Calculated density of states near the Fermi level, mean nearest-neighbour distance and density of crystals with the cubic Laves structure

We calculated the density of states near the Fermi level, mean nearest-neighbour distance and density of 10 crystals with the cubic Laves structure with PBE, using Quantum ESPRESSO, and the results are collected in the following table. The mean atomic mass was obtained from the formula and not from the calculations.

```
crystal  DOS within 0.2 eV of the Fermi level (states/eV per atom)  mean nearest-neighbour distance (Å)  density (g/cm³)  mean atomic mass (u)
BaRh2                                                          1.3                                 2.97            9.134                 114.4
NbCr2                                                          1.1                                 2.60            7.774                  65.6
ScAl2                                                          0.6                                 2.83            3.018                  33.0
LuAl2                                                          0.6                                 2.89            6.558                  76.3
ZrMo2                                                          0.6                                 2.84            8.550                  94.4
Hg2Bi                                                          0.5                                 3.25           12.392                 203.4
Li2Bi                                                          0.5                                 2.99            5.788                  74.3
SrPd2                                                          0.5                                 2.97            7.995                 100.2
HfW2                                                           0.4                                 2.85           16.413                 182.1
Zn2Cu                                                          0.2                                 2.60            7.682                  64.8
```

The mean nearest-neighbour distance tends to be larger where the mean atomic mass is higher, although the trend is not strict. An exception is HfW2: its mean atomic mass (182.1 u) is higher than that of Li2Bi (74.3 u), yet its mean nearest-neighbour distance (2.85 Å) is smaller than that of Li2Bi (2.99 Å).